# Crystals that contain nickel compared by volume per atom and density

Here we compare 17 crystals that contain nickel by their volume per atom and density. The values are not measured but calculated, with PET-MAD-S 1.6 in UPET. The mean atomic mass needs no calculation of this kind, since it follows from the formula alone.

| crystal | volume per atom (Å³) | density (g/cm³) | mean atomic mass (u) |
|---|---|---|---|
| Al2CoNi (Pmm2) | 12.024 | 5.924 | 42.9 |
| HfNiIr2Si4 (Pm) | 14.502 | 10.505 | 91.7 |
| FeNi2S4 (spinel) | 14.473 | 4.941 | 43.1 |
| Hf2AlNi2 (P4/mbm) | 15.794 | 10.542 | 100.3 |
| Ni3C (Pnma) | 9.050 | 8.628 | 47.0 |
| NiPtSiGe (Pmc2_1) | 14.201 | 10.363 | 88.6 |
| BaNi2AsP (I4mm) | 19.203 | 6.237 | 72.1 |
| In2Ni3S2 (R-3m) | 16.145 | 6.903 | 67.1 |
| Ni4SiGe3 (Pm) | 12.956 | 7.702 | 60.1 |
| ZrGaNi (P-62m) | 15.634 | 7.776 | 73.2 |
| NiCuAgSn (F-43m) | 14.947 | 9.688 | 87.2 |
| Ti3NiSi4 (Pm) | 14.066 | 4.643 | 39.3 |
| CoNi2IrSi4 (Pm) | 12.460 | 8.011 | 60.1 |
| CoNiSi4 (P4/nmm) | 12.643 | 5.034 | 38.3 |
| CoNi3Si8 (Cmmm) | 12.732 | 4.996 | 38.3 |
| LuNi2B2C (I4/mmm) | 10.389 | 8.684 | 54.3 |
| ZrAlNi (P-62m) | 15.916 | 6.152 | 59.0 |

The highest density in the table belongs to Hf2AlNi2, at 10.542 g/cm³, and the lowest to Ti3NiSi4, at 4.643 g/cm³. There is a tendency for mean atomic mass and density to go together: a higher mean atomic mass generally comes with a higher density. An exception is BaNi2AsP: its mean atomic mass is higher than that of Ni3C (72.1 u against 47.0 u), yet its density is lower (6.237 g/cm³ against 8.628 g/cm³). Density is the mean atomic mass divided by the volume per atom. For BaNi2AsP the mean atomic mass is larger than for Ni3C, but the volume per atom is 19.203 Å³ against 9.050 Å³, and this extra room is why BaNi2AsP ends up less dense. The mean density is 5.991 g/cm³ for the 4 crystals that contain cobalt and 7.905 g/cm³ for the rest of the table.